For 8 crystals of space group R32, the band gaps were calculated with AM05. The calculations were run in SIESTA, and the results are collected in the table. The calculations were done on structures that had previously been relaxed with r2SCAN. No calculation is needed for the mean atomic mass, which is given by the formula.

| crystal | mean atomic mass (u) | band gap (eV) |
|---|---|---|
| Nb3Pt2Mo3 | 119.6 | 0.000 |
| SrSc2TiO6 | 32.1 | 2.275 |
| SrTiGa2O6 | 37.1 | 1.939 |
| AlGaO3 | 28.9 | 4.042 |
| TaNbAg2O6 | 58.6 | 1.425 |
| SrTiAl2O6 | 28.5 | 1.923 |
| SrTiBi2O6 | 64.9 | 0.822 |
| GaInO3 | 46.5 | 1.577 |

- In general, the mean atomic mass is lower where the band gap is larger.
- This does not hold for every pair. SrSc2TiO6 has a larger band gap than SrTiAl2O6 (2.275 eV against 1.923 eV), but a higher mean atomic mass (32.1 u against 28.5 u).
- Of all crystals in the table, Nb3Pt2Mo3 has the smallest band gap (0.000 eV) and AlGaO3 the largest (4.042 eV).